**Results for crystals that contain selenium: mean nearest-neighbour distance and density**

The following values of mean nearest-neighbour distance and density were obtained from SevenNet-l3i5+D3(BJ) calculations in SevenNet for 14 crystals that contain selenium. The mean atomic mass is given by the formula of each crystal and does not come from the calculations.

| crystal | structure | mean atomic mass (u) | mean nearest-neighbour distance (Å) | density (g/cm³) |
|---|---|---|---|---|
| SiSe2 | C222_1 | 62.0 | 2.2943 | 3.7 |
| Ga2SeS | C2/m | 62.6 | 2.3721 | 4.5 |
| Mg2SeS | P3m1 | 39.9 | 2.4697 | 2.8 |
| AlSe | C2/m | 53.0 | 2.4779 | 3.5 |
| TiSe2 | Pca2_1 | 68.6 | 2.4961 | 5.7 |
| Al2Cd2Se5 | P-3m1 | 74.8 | 2.5015 | 5.1 |
| Ga4Te2SeS | P3m1 | 80.6 | 2.5060 | 4.9 |
| Al2TeSe | R3m | 65.1 | 2.5558 | 3.8 |
| InSe | R3m | 96.9 | 2.6593 | 5.4 |
| ZrHf4Se10 | P-3m1 | 106.3 | 2.6742 | 7.2 |
| HfSn3Se8 | P-3m1 | 97.2 | 2.7003 | 6.3 |
| GaSbTeSe2 | R3m | 95.4 | 2.7636 | 6.4 |
| Bi2Sb2Te3Se3 | R3m | 128.1 | 2.9825 | 7.2 |
| Bi2Te2Se | R-3m | 150.4 | 3.0562 | 7.9 |

As a general tendency, the mean atomic mass is higher where the mean nearest-neighbour distance is larger. The tendency does not hold for every pair. For Mg2SeS, the mean nearest-neighbour distance is larger than for SiSe2 (2.4697 Å and 2.2943 Å), but the mean atomic mass is lower (39.9 u and 62.0 u). The tendency is also not followed by AlSe relative to Ga2SeS. At 2.4779 Å, the mean nearest-neighbour distance of AlSe is larger than that of Ga2SeS (2.3721 Å), whereas the mean atomic mass of AlSe, at 53.0 u, is lower than that of Ga2SeS, at 62.6 u. The mean nearest-neighbour distance ranges from 2.2943 Å for SiSe2 to 3.0562 Å for Bi2Te2Se.

It should be borne in mind that such calculations do not establish whether every one of these crystals can be made. Some are known only on paper.